# Computed formation energy and net spin moment per atom of crystals of space group P-6m2

Each row of the table is one of 10 crystals of space group P-6m2. The columns hold formation energy and net spin moment per atom, and these were computed in VASP 6.6.1 with PBE.

```json
[
  {"crystal": "ScCo3Rh3P4", "formation energy (eV/atom)": -0.792, "net moment per atom (μB)": 0.000},
  {"crystal": "MgFe6P4", "formation energy (eV/atom)": -0.553, "net moment per atom (μB)": 0.000},
  {"crystal": "MgV6As3P", "formation energy (eV/atom)": -0.531, "net moment per atom (μB)": 0.001},
  {"crystal": "ScCo3Rh3Ge4", "formation energy (eV/atom)": -0.483, "net moment per atom (μB)": 0.000},
  {"crystal": "Co2Ni2SiGe", "formation energy (eV/atom)": -0.302, "net moment per atom (μB)": 0.119},
  {"crystal": "YMn6Ge5Sn", "formation energy (eV/atom)": -0.286, "net moment per atom (μB)": 0.907},
  {"crystal": "Nb4Mn5Ni3", "formation energy (eV/atom)": -0.164, "net moment per atom (μB)": 0.000},
  {"crystal": "TiCo4Mo", "formation energy (eV/atom)": -0.134, "net moment per atom (μB)": 0.430},
  {"crystal": "MnZnCrAl9", "formation energy (eV/atom)": -0.020, "net moment per atom (μB)": 0.233},
  {"crystal": "Fe3W3Sn2", "formation energy (eV/atom)": 0.283, "net moment per atom (μB)": 0.890}
]
```

The highest formation energy in this set belongs to Fe3W3Sn2, and the lowest formation energy belongs to ScCo3Rh3P4. Their values are 0.283 eV/atom and -0.792 eV/atom. The formation energy and the net spin moment per atom tend to move together. A crystal with a higher formation energy usually has a larger net spin moment per atom as well. The tendency does not hold everywhere. Take MnZnCrAl9 and YMn6Ge5Sn. The formation energy of MnZnCrAl9 is -0.020 eV/atom and that of YMn6Ge5Sn is -0.286 eV/atom, so MnZnCrAl9 has the higher formation energy. Even so, the net spin moment per atom of MnZnCrAl9 is smaller than that of YMn6Ge5Sn, 0.233 μB compared with 0.907 μB. For the formation energy, a mean of -0.625 eV/atom holds for the 3 crystals that contain phosphorus, and a mean of -0.158 eV/atom for the others.